# Calculated elastic constant C12, elastic constant C13 and Young's modulus of elemental crystals

For this report I calculated the elastic constant C12, elastic constant C13 and Young's modulus of 13 elemental crystals, using PBE in SIESTA, and the results are gathered in the table below.

```
crystal  structure  C12 (GPa)  C13 (GPa)  Young's modulus (GPa)
Li             hcp       14.5          4                     18
Na             hcp        6.4          4                     10
Sb            R-3m       23.9         21                     56
Mg        P6_3/mmc       21.8         22                     51
Be             hcp       43.4         24                    359
Te          P3_221       13.2         32                     48
Sn          I4/mmm       43.9         40                     19
Cd             hcp       48.1         45                     18
Te          P3_121       18.5         45                     65
C           I4/mmm      162.2         53                    907
Al        P6_3/mmc       55.1         54                     82
Ti          P6/mmm       87.1         55                    163
Au          I4/mmm      112.4        140                     64
```

Broadly speaking, the elastic constant C12 and the elastic constant C13 rise together, though there are some exceptions. Sb and Te (P3_221) are a case where the tendency fails, since Sb has the higher elastic constant C12 (23.9 GPa compared with 13.2 GPa) but an elastic constant C13 that is lower (21 GPa compared with 32 GPa). Likewise, Be has a higher elastic constant C12 than Te (P3_121) (43.4 GPa and 18.5 GPa respectively), but the elastic constant C13 of Be is lower, with 24 GPa against 45 GPa.